**Crystals of space group I4_1/amd: computed volume per atom, maximum zone-centre phonon frequency without LO shift, formation energy and minimum optical phonon frequency**

We calculated volume per atom, maximum zone-centre phonon frequency without LO shift, formation energy and minimum optical phonon frequency for 16 crystals of space group I4_1/amd with MACE-MPA-0 in MACE, and the results are collected in the table below.

| crystal | volume per atom (Å³) | max. phonon at Γ, no LO shift (cm⁻¹) | formation energy (eV/atom) | min. optical phonon at Γ (cm⁻¹) |
|---|---|---|---|---|
| ScAgSe2 | 22.783 | 162 | -1.05 | -32.14 |
| Al2Ir | 15.755 | 343 | -0.59 | 24.57 |
| CoPdSi4 | 14.421 | 363 | -0.33 | 91.97 |
| NaNdO2 | 15.871 | 366 | -2.79 | 81.40 |
| NaLuO2 | 13.004 | 428 | -3.01 | 94.94 |
| CsNdO2 | 20.895 | 435 | -2.31 | -267.12 |
| AuO2 | 14.548 | 451 | 0.13 | 118.25 |
| NdCuO2 | 15.382 | 479 | -2.14 | -115.08 |
| SrAg2O2 | 17.609 | 514 | -1.26 | 12.62 |
| CaAg2O2 | 16.124 | 544 | -1.24 | -122.69 |
| HfO2 | 14.246 | 568 | -3.73 | 98.40 |
| NaS4I | 28.655 | 600 | -0.12 | -146.78 |
| SnO2 | 14.118 | 618 | -1.75 | 124.63 |
| SrLi4N2 | 13.918 | 695 | -0.47 | 61.27 |
| MoB2 | 8.684 | 769 | -0.31 | 88.65 |
| TaGaO4 | 11.330 | 904 | -2.50 | 130.83 |

Of all the crystals listed, NaS4I has the largest volume per atom (28.655 Å³) and MoB2 the smallest (8.684 Å³). Sorting by minimum optical phonon frequency mostly sorts by volume per atom in reverse: crystals with a higher minimum optical phonon frequency generally show a smaller volume per atom. AuO2 and SrLi4N2 are a case where it does not hold. AuO2 has 118.25 cm⁻¹ for minimum optical phonon frequency and SrLi4N2 has 61.27 cm⁻¹, yet the volume per atom of AuO2 is larger, at 14.548 Å³ against 13.918 Å³. When reading the table, treat any frequency listed as negative as imaginary. That tells us the structure would not stay in this form.